Calculated density and mean nearest-neighbour distance for crystals of four elements

The table lists density and mean nearest-neighbour distance for 6 crystals of four elements, calculated with PBE+D3(BJ) in VASP. The mean atomic mass is derived from the formula rather than computed.

| crystal | density (g/cm³) | mean nearest-neighbour distance (Å) | mean atomic mass (u) |
|---|---|---|---|
| Zn2CdSnO4 (Imm2) | 5.6 | 2.070 | 53.2 |
| MgSnI2O2 (Pmm2) | 5.4 | 2.348 | 71.5 |
| Ta2ReWS8 (Pmm2) | 7.7 | 2.412 | 82.4 |
| NbWMo2Se8 (P3m1) | 7.6 | 2.546 | 91.7 |
| Pt2SnSe3S3 (Cm) | 7.5 | 2.452 | 93.6 |
| BiSbTe2S (R3m) | 7.0 | 2.927 | 123.6 |

BiSbTe2S has the largest mean nearest-neighbour distance in the table, 2.927 Å. The smallest mean nearest-neighbour distance, 2.070 Å, belongs to Zn2CdSnO4. Crystals with a higher mean atomic mass mostly have a larger mean nearest-neighbour distance. An exception: the mean atomic mass of Pt2SnSe3S3 is higher than that of NbWMo2Se8 (93.6 u against 91.7 u), whereas its mean nearest-neighbour distance is smaller (2.452 Å against 2.546 Å).